Here are the band gap, formation energy and effective hole mass for 8 crystals that contain tellurium. All values were calculated with PBE+D3(BJ), using VASP.

| crystal | band gap (eV) | formation energy (eV/atom) | hole mass (mₑ) |
|---|---|---|---|
| Li2TeO3 (Cmm2) | 2.288 | -1.635 | 1.2 |
| Hf3TeS5 (R3) | 0.592 | -1.535 | 0.4 |
| Mo4TeSe4S3 (Pm) | 0.535 | -0.737 | 0.9 |
| BiTeCl (P6_3mc) | 1.192 | -0.631 | 0.7 |
| W3MoTe2Se5S (Pm) | 0.569 | -0.492 | 1.0 |
| Ga8Te3Se3S2 (Pm) | 0.528 | -0.475 | 0.2 |
| Ga3TeSe2 (Cm) | 0.560 | -0.461 | 0.2 |
| ZnPbTe2 (P-6m2) | 0.315 | -0.105 | 0.4 |

The band gap ranges from 0.315 eV for ZnPbTe2 to 2.288 eV for Li2TeO3. Looking down the columns, the crystals with the higher formation energy usually have the smaller band gap. This does not hold for W3MoTe2Se5S and Mo4TeSe4S3. Although W3MoTe2Se5S has a higher formation energy, -0.492 eV/atom against -0.737 eV/atom, its band gap of 0.569 eV is larger than the 0.535 eV of Mo4TeSe4S3. For the 4 crystals that contain selenium, the average band gap is 0.548 eV. For all the others it is 1.097 eV.